For 9 crystals of space group I4mm that contain nitrogen, the table lists the longitudinal speed of sound, elastic constant C13 and lattice parameter a as computed with PET-MAD-S 1.6. I ran all calculations in UPET.

```
crystal     longitudinal speed of sound (km/s)  C13 (GPa)   a (Å)
HfNbVN3                                    6.6      120.4  3.0837
AlGaInN3                                   7.1      116.3  2.9355
ScInBiN3                                   5.1      107.0  3.3629
ZrHf2Nb2N5                                 6.1       99.0  3.1661
LaScInN3                                   5.9       98.6  3.3656
Hf2NbC2N                                   6.3       77.2  3.2100
Zr4Hf3C2N5                                 6.4       72.9  3.2550
Hf2TiC2N                                   6.5       70.8  3.1911
ZrHf2C2N                                   6.3       69.7  3.2753
```

In terms of lattice parameter a, LaScInN3 (3.3656 Å) and AlGaInN3 (2.9355 Å) mark the two ends of the set. Crystals with a higher longitudinal speed of sound tend to have a smaller lattice parameter a. An exception is found for Zr4Hf3C2N5 and ZrHf2Nb2N5: the longitudinal speed of sound of Zr4Hf3C2N5 is higher (6.4 km/s against 6.1 km/s), yet its lattice parameter a is larger (3.2550 Å against 3.1661 Å).